Computed bulk modulus, elastic constant C11 and Poisson's ratio across crystals that contain copper

Below are 9 crystals that contain copper with their bulk modulus, elastic constant C11 and Poisson's ratio. All values were calculated in GPAW at the PBEsol level.

| crystal | bulk modulus (GPa) | C11 (GPa) | Poisson's ratio |
|---|---|---|---|
| NiCu2 (fluorite) | 137.49 | 143.1 | 0.47 |
| NiCuSi (half-Heusler) | 165.16 | 190.9 | 0.44 |
| AlCuAg (half-Heusler) | 100.58 | 115.5 | 0.46 |
| MgCuSe2 (P-6m2) | 62.95 | 84.9 | 0.40 |
| AlCuSe2 (R-3m) | 65.99 | 91.7 | 0.38 |
| Al2CuPt (P-6m2) | 146.34 | 187.9 | 0.34 |
| AlCu2Pt (P-3m1) | 170.96 | 265.1 | 0.33 |
| ZnNi2Cu (Heusler) | 187.54 | 212.2 | 0.35 |
| Cs2CuBiF6 (P4/mmm) | 30.67 | 108.2 | 0.29 |

Of all entries, NiCu2 shows the highest Poisson's ratio (0.47) and Cs2CuBiF6 the lowest (0.29). No clear trend links the Poisson's ratio to the elastic constant C11 here. For the 3 entries that contain nickel, the mean Poisson's ratio comes to 0.42, against 0.37 for the others.